# Crystals that contain sulfur: mean nearest-neighbour distance and minimum direct gap

For 13 crystals that contain sulfur, the table gives mean nearest-neighbour distance and minimum direct gap. The values come from r2SCAN calculations run in GPAW.

```
crystal       structure  mean nearest-neighbour distance (Å)  minimum direct gap (eV)
Na3TaS4           P-43m                               2.4846                     3.76
TiGe2S2O4            P1                               1.8597                     2.66
Y2SO2             P-3m1                               2.3849                     3.77
TlS              I4/mcm                               2.7734                     1.26
Zn2Cd2Te2SeS       Pmm2                               2.5243                     1.00
CdCu2SnS4         I-42m                               2.3601                     0.31
ZnS            wurtzite                               2.3285                     2.81
GaAgHg2S4        Pmn2_1                               2.3965                     0.65
ZnCu2SiS4           I-4                               2.2131                     2.03
GaCdS2Cl           P2/m                               2.4718                     1.21
ZnHgSeS            Pmm2                               2.4380                     0.55
LaTlS2             R-3m                               3.0023                     2.87
SnSO3            P2_1/m                               1.6817                     3.29
```

Of all entries, LaTlS2 has the largest mean nearest-neighbour distance (3.0023 Å) and SnSO3 the smallest (1.6817 Å). The minimum direct gap and the mean nearest-neighbour distance of these crystals vary independently, as far as the table shows.